# Computed effective electron mass and effective hole mass for crystals of space group P4/mmm

Using PBE as implemented in GPAW 26.7.0, we obtain the effective electron mass and effective hole mass of 12 crystals of space group P4/mmm, shown in the table.

```
crystal     electron mass (mₑ)  hole mass (mₑ)
HfAl2GeO6                 0.43           2.230
CaCdF4                    0.51           2.029
BaCa2Sn3O9                0.19           1.500
Ba2HfTiO6                 0.69           1.251
Ca2TaAlO6                 0.42           1.226
LaScAl2O6                 0.82           0.851
LiInBr2                   0.33           0.775
InHF2                     0.28           0.602
Mg2TeSe                   0.24           0.310
HfSnSO2                   0.14           0.142
RbGeIBr2                  0.09           0.060
RbKSn2I6                  0.09           0.044
```

Separating the 3 crystals that contain tin from the rest gives mean values of effective electron mass of 0.14 mₑ and 0.42 mₑ, respectively. In most cases, the crystal with the larger effective electron mass also has the larger effective hole mass. The tendency does not hold for LaScAl2O6 and HfAl2GeO6. With an effective electron mass of 0.82 mₑ, LaScAl2O6 exceeds HfAl2GeO6 (0.43 mₑ) in this respect, but its effective hole mass of 0.851 mₑ is smaller than that of HfAl2GeO6, which is 2.230 mₑ. LiInBr2 and BaCa2Sn3O9 form a further counterexample. Although LiInBr2 has the larger effective electron mass (0.33 mₑ versus 0.19 mₑ), it has a smaller effective hole mass, with 0.775 mₑ against 1.500 mₑ for BaCa2Sn3O9.